**A table of minimum direct gaps for crystals of three elements**

This table gathers calculated values of minimum direct gaps for 13 crystals of three elements. The calculations used PBEsol+D3(BJ) and were run in GPAW. The geometries used here come from earlier relaxations with PBE. The mean atomic mass comes from the formula alone and needs no calculation.

\begin{tabular}{lrr}
\hline
crystal & minimum direct gap (eV) & mean atomic mass (u) \\
\hline
Al7GaN8 (Pm) & 3.65 & 23 \\
Si2GeN4 (P2\_1/m) & 3.60 & 26 \\
Mg2Ga2O5 (P2\_1/m) & 2.47 & 30 \\
Al2AsP (Cm) & 1.63 & 40 \\
CaSb2O6 (P-31m) & 2.76 & 42 \\
ZnSnO3 (R32) & 0.97 & 46 \\
Zn3CdO4 (Cm) & 0.26 & 47 \\
MgSiAs2 (Pna2\_1) & 1.37 & 51 \\
GaInN2 (Cm) & 0.33 & 53 \\
GaInN2 (Pmc2\_1) & 0.37 & 53 \\
Mg5Te3Se2 (C2/m) & 0.90 & 66 \\
BaSeS (Cc) & 1.06 & 83 \\
BiSeCl (Pnma) & 1.47 & 108 \\
\hline
\end{tabular}

As a general tendency, the mean atomic mass is lower in crystals whose minimum direct gap is larger. An exception appears for BiSeCl and Zn3CdO4, where BiSeCl has the larger minimum direct gap (1.47 eV against 0.26 eV) but a higher mean atomic mass (108 u against 47 u). The minimum direct gap ranges from 0.26 eV for Zn3CdO4 to 3.65 eV for Al7GaN8.